Calculated maximum zone-centre phonon frequency without LO shift, density and Poisson's ratio for crystals of three elements

Here you will find calculated values of the maximum zone-centre phonon frequency without LO shift, density and Poisson's ratio for 8 crystals of three elements. The calculations were done with PET-OMat-S+D3(BJ) in UPET 0.3.1.

```
crystal      structure  max. phonon at Γ, no LO shift (cm⁻¹)  density (g/cm³)  Poisson's ratio
Al5AsP4           Imm2                                   454            2.674             0.28
Al8Se5S3            Pm                                   471            3.128             0.25
TiSnS4            Imma                                   356            3.880             0.24
GaIn3Se4        P2_1/m                                   251            5.372             0.28
GaIn5As6            Cm                                   235            5.483             0.30
Sn3Se5S           P31m                                   279            5.720             0.29
ZrPt3S8          P-3m1                                   347            6.739             0.27
TaFeSb    half-Heusler                                   276           11.635             0.28
```

Crystals with a higher maximum zone-centre phonon frequency without LO shift mostly have a lower Poisson's ratio, though not in every case. Not every pair follows the trend. Al5AsP4, whose maximum zone-centre phonon frequency without LO shift is higher than that of ZrPt3S8 (454 cm⁻¹ versus 347 cm⁻¹), has a Poisson's ratio of 0.28, which is higher than the 0.27 found for ZrPt3S8. Averaged over the 4 crystals that contain sulfur, the Poisson's ratio is 0.26. For the remaining crystals the mean is 0.29. The Poisson's ratio ranges from 0.24 for TiSnS4 to 0.30 for GaIn5As6.